We report the mean nearest-neighbour distance and density of 8 crystals of two elements, calculated at the PBEsol level with VASP.

| crystal | structure | mean nearest-neighbour distance (Å) | density (g/cm³) |
|---|---|---|---|
| GeO2 | Pbca | 1.88 | 5.91 |
| CrF3 | R-3c | 1.90 | 3.88 |
| WN | WC type | 2.18 | 16.26 |
| Si2Sn | P6/mmm | 2.64 | 4.96 |
| TiGa3 | I4/mmm | 2.65 | 7.02 |
| SiSn7 | P3m1 | 2.74 | 5.44 |
| AuBr | rock salt | 2.82 | 10.29 |
| Al2In | I4/mmm | 2.89 | 4.82 |

Among all entries, WN has the highest density at 16.26 g/cm³, while CrF3 has the lowest at 3.88 g/cm³. No clear relation between density and mean nearest-neighbour distance is apparent in this table.